**Crystals of space group P4/mmm compared by density of states near the Fermi level, volume per atom and Fermi velocity**

The table lists density of states near the Fermi level, volume per atom and Fermi velocity for 8 crystals of space group P4/mmm, calculated with PBEsol in CP2K 2026.2.

| crystal | DOS within 0.2 eV of the Fermi level (states/eV per atom) | volume per atom (Å³) | mean Fermi velocity (×10⁵ m/s) |
|---|---|---|---|
| TaVRu2 | 0.97 | 14.410 | 3.503 |
| Mn2CoPd | 0.49 | 13.034 | 3.623 |
| NiRu | 1.32 | 11.990 | 3.890 |
| TiGa | 0.67 | 15.180 | 4.366 |
| ReW3 | 0.61 | 15.377 | 5.789 |
| TaIr | 0.72 | 15.587 | 6.460 |
| AlCu2W | 0.26 | 13.096 | 6.822 |
| TaNbC2 | 0.33 | 10.939 | 8.867 |

In this table, the volume per atom and the density of states near the Fermi level are not related in any clear way. The volume per atom ranges from 10.939 Å³ for TaNbC2 up to 15.587 Å³ for TaIr.